Data set of crystals that contain arsenic: band gaps

For 14 crystals that contain arsenic we calculated the band gaps with HSE06@PBE, using GPAW 26.7.0, and collected the results in the table below. The structures used here are not relaxed with the same method. They were relaxed earlier with rev-vdW-DF2. Keep in mind that the mean atomic mass is fixed by the formula alone and is not a calculated result.

| crystal | structure | mean atomic mass (u) | band gap (eV) |
|---|---|---|---|
| Ga2B2AsN3 | P-6m2 | 35 | 1.01 |
| Ge2BiAsTe5 | P3m1 | 119 | 0.49 |
| Ge2SbAsS5 | P3m1 | 56 | 0.76 |
| AlB3AsN3 | Imm2 | 22 | 1.73 |
| As3H5O10 | P-1 | 22 | 5.04 |
| Sn2AsBr | Pmn2_1 | 98 | 0.60 |
| MoSiAs2O8 | Pm | 33 | 3.15 |
| BAs | zinc blende | 43 | 1.84 |
| GaAsP2S6 | P2_1 | 40 | 1.54 |
| AlB5As6 | Pm | 44 | 1.29 |
| SnAsSe3 | R-3 | 86 | 0.57 |
| B2AsN | Pmm2 | 28 | 1.36 |
| AlB3As4 | Pmm2 | 45 | 1.17 |
| AsF5 | I4/m | 28 | 5.77 |

Across the table, a higher mean atomic mass tends to go with a smaller band gap. BAs and B2AsN are an example where the tendency fails: the mean atomic mass of BAs is higher (43 u against 28 u), and still its band gap, 1.84 eV, is larger than the 1.36 eV found for B2AsN. The band gap ranges from 0.49 eV for Ge2BiAsTe5 to 5.77 eV for AsF5.